### Computed distance to the site's neighbours, change in volume per atom and substitution energy of point defects in crystals that contain rubidium

The following distance to the site's neighbours, change in volume per atom and substitution energy of 7 point defects in crystals that contain rubidium were calculated with VASP 6.6.1 at the r2SCAN level.

\begin{tabular}{lrrrrr}
\hline
crystal & crystal structure & defect & mean distance to neighbours (Å) & change in volume (\%) & substitution energy (eV) \\
\hline
RbMgBO3 & P6\_3/mmc & Ge-doped, cell of 36 atoms & 1.78 & 5.30 & 4.0 \\
RbCdF3 & cubic perovskite & In-doped, cell of 35 atoms & 2.13 & 0.77 & 0.5 \\
Rb & bcc & Cs-doped, cell of 32 atoms & 5.07 & 0.75 & 0.0 \\
Rb2TeBr6 & Fm-3m & Cs-doped, cell of 36 atoms & 3.88 & 0.70 & -0.2 \\
RbBi2 & cubic Laves & Cs-doped, cell of 24 atoms & 4.07 & 0.60 & 0.0 \\
Rb3As & P6\_3/mmc & S-doped, cell of 24 atoms & 3.78 & -0.32 & -1.3 \\
RbScCdN2 & P-4m2 & K-doped, cell of 30 atoms & 3.12 & -0.73 & 0.0 \\
\hline
\end{tabular}

A higher substitution energy generally goes with a larger change in volume per atom across these crystals. The tendency does not hold for K-doped RbScCdN2 and Cs-doped Rb2TeBr6. With a higher substitution energy (0.0 eV against −0.2 eV), K-doped RbScCdN2 still has a smaller change in volume per atom (−0.73 % against 0.70 %). The change in volume per atom of Ge-doped RbMgBO3, 5.30 %, is the largest change in volume per atom listed, while that of K-doped RbScCdN2, −0.73 %, is the smallest change in volume per atom. The energies refer to neutral defects and to atoms taken from or returned to the pure elements.